Here are the calculated band gaps of 6 crystals that contain tin. Method: r2SCAN+D3(BJ), run in the unnamed plane-wave code. The relaxed structures come from PBE. Unlike the other columns, the mean atomic mass follows directly from the formula.

\begin{tabular}{lrrr}
\hline
crystal & structure & band gap (eV) & mean atomic mass (u) \\
\hline
SrCaSn & Pnma & 0.58 & 82.14 \\
SiSn & Amm2 & 0.00 & 73.40 \\
SnSiO4 & Cmmm & 2.51 & 35.13 \\
Si3Ge4Sn2C & Cm & 0.00 & 62.42 \\
Sn4Se5S3 & Cm & 0.67 & 80.49 \\
Si4Ge4SnC & Imm2 & 0.00 & 53.36 \\
\hline
\end{tabular}

We see no clear link between the mean atomic mass and the band gap here.